This table contains calculated values of net spin moments per atom for 7 crystals of space group I4/m. The calculations used r2SCAN and were carried out in VASP. Structural relaxation was performed separately, with PBE+U. Unlike the other quantities, the mean atomic mass requires no calculation of the crystal. It is fixed by the formula.

```
crystal	mean atomic mass (u)	net moment per atom (μB)
KCr4O8	28.9	0.69
Ca2NiReO6	42.1	0.30
Sr2TaVO6	50.3	0.00
BaLiV2F11	30.3	0.00
Sr2NiMoO6	42.6	0.00
RbMn3F12	29.9	0.62
Ca2NiAsO6	31.0	0.11
```

Crystals with a higher mean atomic mass mostly have a smaller net spin moment per atom. Compare Ca2NiReO6 (mean atomic mass 42.1 u, net spin moment per atom 0.30 μB) with BaLiV2F11 (mean atomic mass 30.3 u, net spin moment per atom 0.00 μB). Here the crystal with the higher mean atomic mass has the larger net spin moment per atom. A close match in mean atomic mass between BaLiV2F11 and RbMn3F12 (30.3 u, 29.9 u) is accompanied by a clear difference in net spin moment per atom (0.00 μB, 0.62 μB).